### Calculated minimum direct gaps for crystals that contain oxygen

Below are the minimum direct gaps for 14 crystals that contain oxygen, calculated with r2SCAN as implemented in VASP. The crystal structures were relaxed beforehand with PBE. The mean atomic mass in the table is not a calculated result but follows directly from the formula.

| crystal | structure | mean atomic mass (u) | minimum direct gap (eV) |
|---|---|---|---|
| Si3SnO8 | P3m1 | 28 | 3.7 |
| MgCu2O4 | I4_1/a | 31 | 0.8 |
| NaIO4 | I4_1/a | 36 | 2.5 |
| KScSn2O6 | Amm2 | 42 | 2.3 |
| Ba2SrTi3O9 | Amm2 | 43 | 3.0 |
| Sr3Ti2PbO9 | P4/mmm | 47 | 1.7 |
| ZnCdO2 | P-6m2 | 52 | 0.4 |
| W2TeO9 | Cmmm | 53 | 1.7 |
| Sr2PdO3 | Immm | 55 | 0.8 |
| In2O3 | P-3m1 | 56 | 1.0 |
| ZrHfO4 | C2/m | 56 | 4.1 |
| La2O3 | Pbcn | 65 | 4.4 |
| NaBiO2 | P2_1/m | 66 | 2.1 |
| GaBi3O6 | R3 | 79 | 2.7 |

In this table the mean atomic mass and the minimum direct gap show no clear relation to each other. Of all the entries, La2O3 shows the largest minimum direct gap (4.4 eV) and ZnCdO2 the smallest (0.4 eV).